## Results for point defects in crystals that contain gallium: substitution energy and maximum gap near the Fermi level

This table contains 14 point defects in crystals that contain gallium. Their substitution energy and maximum gap near the Fermi level were not taken from experiment but calculated with r2SCAN in the unnamed code.

```json
[
  {"crystal": "Ga2HgSe4", "crystal structure": "I-4", "defect": "Br-doped, cell of 35 atoms", "substitution energy (eV)": 0.8, "max. gap near the Fermi level (eV)": 1.363},
  {"crystal": "Ga4CdO7", "crystal structure": "C2/c", "defect": "Ni-doped, cell of 24 atoms", "substitution energy (eV)": 3.5, "max. gap near the Fermi level (eV)": 1.445},
  {"crystal": "ScAl2GaN4", "crystal structure": "Pm", "defect": "Zn-doped, cell of 32 atoms", "substitution energy (eV)": 2.7, "max. gap near the Fermi level (eV)": 3.342},
  {"crystal": "Ga2Te5", "crystal structure": "I4/m", "defect": "Hg-doped, cell of 56 atoms", "substitution energy (eV)": 1.5, "max. gap near the Fermi level (eV)": 1.261},
  {"crystal": "AlGa5As3P3", "crystal structure": "Pm", "defect": "Bi-doped, cell of 24 atoms", "substitution energy (eV)": 1.7, "max. gap near the Fermi level (eV)": 1.056},
  {"crystal": "GaP", "crystal structure": "zinc blende", "defect": "Br-doped, cell of 32 atoms", "substitution energy (eV)": 2.8, "max. gap near the Fermi level (eV)": 1.390},
  {"crystal": "NbGa2SbO8", "crystal structure": "Cm", "defect": "Si-doped, cell of 48 atoms", "substitution energy (eV)": -0.6, "max. gap near the Fermi level (eV)": 2.391},
  {"crystal": "Ga3InP4", "crystal structure": "Amm2", "defect": "N-doped, cell of 32 atoms", "substitution energy (eV)": 1.8, "max. gap near the Fermi level (eV)": 0.538},
  {"crystal": "Al3Ga4As7", "crystal structure": "R3m", "defect": "Si-doped, cell of 42 atoms", "substitution energy (eV)": 2.2, "max. gap near the Fermi level (eV)": 1.199},
  {"crystal": "Sc2GaIn2N5", "crystal structure": "R3m", "defect": "C-doped, cell of 40 atoms", "substitution energy (eV)": 3.7, "max. gap near the Fermi level (eV)": 1.090},
  {"crystal": "GaCuSe2", "crystal structure": "I-42d", "defect": "Be-doped, cell of 40 atoms", "substitution energy (eV)": 0.0, "max. gap near the Fermi level (eV)": 0.761},
  {"crystal": "GaAgSe2", "crystal structure": "I-42d", "defect": "Cd-doped, cell of 40 atoms", "substitution energy (eV)": 0.9, "max. gap near the Fermi level (eV)": 0.818},
  {"crystal": "InGaZnO4", "crystal structure": "R3m", "defect": "Mg-doped, cell of 49 atoms", "substitution energy (eV)": -2.6, "max. gap near the Fermi level (eV)": 1.916},
  {"crystal": "Ga2Ag2Te3S", "crystal structure": "C2", "defect": "As-doped, cell of 32 atoms", "substitution energy (eV)": 1.0, "max. gap near the Fermi level (eV)": 0.630}
]
```

The maximum gap near the Fermi level ranges from 0.538 eV for N-doped Ga3InP4 to 3.342 eV for Zn-doped ScAl2GaN4. When the crystals are ordered by substitution energy, the values of the maximum gap near the Fermi level show no clear trend. When the table is divided into the 3 crystals that contain oxygen and the rest, mean values of the maximum gap near the Fermi level of 1.917 eV and 1.223 eV are found. All defects are treated as neutral. Their energies refer to atoms exchanged with the pure elements.